**Calculated density, band gap and lattice parameter a of crystals of space group Pm-3m that contain iodine**

The density, band gap and lattice parameter a given here for 8 crystals of space group Pm-3m that contain iodine come from PBE calculations in Quantum ESPRESSO. The mean atomic mass is taken from the formula, not from any calculation. Band gaps from PBE usually fall short of measured values. Calculations with PBE usually overestimate volumes slightly and therefore underestimate densities slightly.

| crystal | density (g/cm³) | mean atomic mass (u) | band gap (eV) | a (Å) |
|---|---|---|---|---|
| K4IF3 | 2.4 | 43 | 4.48 | 6.19 |
| NaLi3I4 | 3.9 | 69 | 3.97 | 6.18 |
| Na3LiI4 | 3.7 | 73 | 3.66 | 6.43 |
| Na4HI3 | 3.1 | 59 | 2.88 | 6.35 |
| Na3SI | 2.5 | 46 | 2.48 | 5.33 |
| Na3IO | 3.3 | 42 | 2.01 | 4.73 |
| Ca3PI3 | 3.7 | 76 | 1.34 | 6.20 |
| K3IO | 2.8 | 52 | 1.04 | 5.37 |

The lattice parameter a is largest for Na3LiI4 and smallest for Na3IO, at 6.43 Å and 4.73 Å. As a rule, the mean atomic mass is higher where the lattice parameter a is larger. K4IF3 is an exception: its lattice parameter a is larger than that of K3IO (6.19 Å against 5.37 Å), yet its mean atomic mass is lower (43 u against 52 u). K4IF3 and Ca3PI3 are close in lattice parameter a, at 6.19 Å and 6.20 Å, yet far apart in mean atomic mass, at 43 u and 76 u.